Ionisation energy, surface energy and electron affinity of films that contain oxygen

The table below lists ionisation energy, surface energy and electron affinity for 18 films that contain oxygen. All values were calculated with PBEsol in VASP.

| crystal | crystal structure | film | ionisation energy (eV) | surface energy (J/m²) | electron affinity (eV) |
|---|---|---|---|---|---|
| LiAlO2(001) | P4_12_12 | 9.4 Å | 6.339 | 1.7 | 2.534 |
| HfSiO4(010) | Cmmm | 9.8 Å | 6.817 | 1.5 | 5.812 |
| MgO(11-20) | wurtzite | 9.9 Å | 5.700 | 1.5 | 2.580 |
| TiSiO4(001) | P2/c | 4.5 Å | 5.902 | 1.3 | 4.428 |
| NaScSi2O6(001) | C2/c | 10.3 Å | 5.676 | 1.3 | 3.279 |
| GaInO3(11-20) | R3c | 10.5 Å | 7.058 | 1.3 | 5.599 |
| PbO2(001) | rutile | 6.8 Å | 6.837 | 1.2 | 6.742 |
| GeSnO4(110) | I4_1md | 6.9 Å | 8.070 | 1.1 | 6.231 |
| CaLi2GeO4(100) | I-42m | 12.8 Å | 7.053 | 1.0 | 3.501 |
| GeO2(110) | rutile | 12.5 Å | 7.920 | 1.0 | 6.541 |
| GaBiO3(11-20) | R3c | 8.3 Å | 6.465 | 1.0 | 4.161 |
| TiO2(100) | P4_2/mnm | 11.5 Å | 7.630 | 0.9 | 5.552 |
| LaScO3(10-10) | P6_3/mmc | 6.5 Å | 5.641 | 0.7 | 2.076 |
| BaCuO2(001) | Cmcm | 4.0 Å | 3.927 | 0.7 | 3.453 |
| Bi2SO2(100) | Pnnm | 7.6 Å | 4.977 | 0.6 | 3.339 |
| ZnSnO3(0001) | R-3 | 14.0 Å | 6.929 | 0.5 | 5.074 |
| WPbO4(001) | I4_1/a | 11.9 Å | 7.082 | 0.3 | 4.167 |
| RbTlO(100) | P4/nmm | 12.7 Å | 3.514 | 0.1 | 2.972 |

In this set, the surface energy doesn't follow the ionisation energy in any clear direction. The highest surface energy belongs to LiAlO2(001), with 1.7 J/m². The lowest belongs to RbTlO(100), with 0.1 J/m². For the 3 crystals that contain silicon, I get a mean surface energy of 1.4 J/m². The remaining ones give 0.9 J/m². The ionisation energy hardly differs between GaInO3(11-20) and ZnSnO3(0001) (7.058 eV and 6.929 eV). The surface energy does: 1.3 J/m² for GaInO3(11-20), 0.5 J/m² for ZnSnO3(0001).